The table lists the band gaps of 8 crystals that contain tungsten, calculated with LDA in GPAW. Before these calculations, the structures had been relaxed using r2SCAN+D3(BJ). Mean atomic masses in the table follow from the formulas and are not outputs of the calculations.

```
crystal          band gap (eV)  mean atomic mass (u)
WSnS4 (P-3m1)              0.0                  71.8
TaWMoS6 (P3m1)             0.0                  72.6
ReWMo2S8 (Pmm2)            0.0                  68.2
WTeS (P6_3mc)              0.6                 114.5
WMoTeS3 (Pm)               0.8                  83.9
W3SeS5 (Cm)                0.9                  87.9
WSe2 (P6_3/mmc)            0.9                 113.9
W4Se7S (R3m)               1.0                 110.0
```

Crystals with a larger band gap generally have a higher mean atomic mass as well. One departure from the trend concerns W3SeS5 and WTeS. The band gap is 0.9 eV for W3SeS5 and 0.6 eV for WTeS, while the mean atomic mass is 87.9 u and 114.5 u respectively, so the mean atomic mass of W3SeS5 is lower. The mean band gap is 0.9 eV for the 3 crystals that contain selenium and 0.3 eV for all other crystals in the table. Calculations with LDA generally yield band gaps smaller than those found in experiment.